Crystals that contain oxygen: elastic constant C11 and maximum zone-centre phonon frequency without LO shift

Here you will find 11 crystals that contain oxygen, each with its elastic constant C11 and maximum zone-centre phonon frequency without LO shift. None of these values are measured. They come from PET-MAD-S 1.6 calculations run in UPET 0.3.1.

| crystal | C11 (GPa) | max. phonon at Γ, no LO shift (cm⁻¹) |
|---|---|---|
| Li2VSbO6 (R-3) | 294.6 | 832.73 |
| Ni2SO (P4/mmm) | 230.5 | 395.49 |
| Zn3O4 (Fd-3m) | 157.9 | 609.70 |
| Li2NbBiO6 (R3) | 219.4 | 788.56 |
| ReO3 (ReO3 type) | 619.4 | 703.41 |
| ReMoO6 (P4/mmm) | 595.0 | 809.87 |
| Sr2VAlO6 (P4/mmm) | 326.1 | 706.83 |
| TiSiO4 (F-43m) | 132.4 | 1054.60 |
| GaTlAg2O4 (P-3m1) | 154.1 | 634.45 |
| CaTiMoO6 (P312) | 252.1 | 762.46 |
| PtSnO2 (R-3m) | 156.9 | 483.25 |

The maximum zone-centre phonon frequency without LO shift and the elastic constant C11 do not follow each other in any clear way here. ReO3 has the highest elastic constant C11 in the table, at 619.4 GPa. The lowest elastic constant C11 belongs to TiSiO4, at 132.4 GPa.